**Crystals that contain thorium: bulk modulus, density of states near the Fermi level, density and volume per atom from calculations**

What you see in the table are the bulk modulus, density of states near the Fermi level, density and volume per atom of 7 crystals that contain thorium, calculated with PBEsol using the unnamed plane-wave code.

| crystal | structure | bulk modulus (GPa) | DOS within 0.2 eV of the Fermi level (states/eV per atom) | density (g/cm³) | volume per atom (Å³) |
|---|---|---|---|---|---|
| ThGa2Ru2 | I4/mmm | 152 | 0.44 | 10.7 | 17.82 |
| ThFe2 | cubic Laves | 117 | 1.33 | 12.0 | 15.83 |
| ThPb | R-3m | 69 | 0.84 | 12.5 | 29.09 |
| ThCo2 | cubic Laves | 164 | 1.18 | 12.9 | 15.00 |
| ThRh2 | cubic Laves | 184 | 0.92 | 13.5 | 17.94 |
| ThPt2Ge2 | P4/nmm | 165 | 0.39 | 13.6 | 18.69 |
| ThIr2 | cubic Laves | 225 | 0.95 | 18.5 | 18.42 |

As a rough pattern, crystals with a higher bulk modulus also tend to have a higher density, though not every pair follows it. One pair that breaks the pattern is ThGa2Ru2 and ThPb. The bulk modulus of ThGa2Ru2 is 152 GPa and that of ThPb is 69 GPa, yet the density of ThGa2Ru2, 10.7 g/cm³, is lower than the 12.5 g/cm³ of ThPb. Here is a nice series: ThCo2 164 GPa, ThRh2 184 GPa, ThIr2 225 GPa. One element moves down its group, and the bulk modulus grows with each step.